**The formation energy, density and mean nearest-neighbour distance of selected crystals of three elements, as calculated**

The data set covers 10 crystals of three elements. For each of them the formation energy, density and mean nearest-neighbour distance were calculated in GPAW with PBE, and the results are listed in the table.

```
crystal           formation energy (eV/atom)  density (g/cm³)  mean nearest-neighbour distance (Å)
YNbO4 (P2_1/c)                       −3.1069            5.129                               2.0160
AlB5N6 (P3m1)                        −0.9603            3.402                               1.5812
KNa2Te3 (P-62m)                      −0.7286            3.574                               3.2050
SbBrO2 (P4/mmm)                      −0.7166            4.696                               2.1411
Sn2SeS (Pmn2_1)                      −0.4382            5.361                               2.7127
Li2CuGe (F-43m)                      −0.3206            4.631                               2.5949
Li2GaPb (P4/mmm)                     −0.2402            6.199                               2.9363
Ga5Sb4As (Imm2)                      −0.1936            5.269                               2.6159
VMo2C3 (P-6m2)                       −0.1672            7.668                               2.1634
TiTaCu2 (P-6m2)                       0.1875            9.700                               2.7700
```

The formation energies and densities in the table broadly rise together, so that a crystal with a higher formation energy usually also has a higher density. One departure from this trend is KNa2Te3: its formation energy of −0.7286 eV/atom is higher than that of YNbO4 (−3.1069 eV/atom), yet its density, 3.574 g/cm³, is lower than the 5.129 g/cm³ of YNbO4. Of all entries, TiTaCu2 has the highest formation energy, at 0.1875 eV/atom, while YNbO4 has the lowest formation energy, at −3.1069 eV/atom.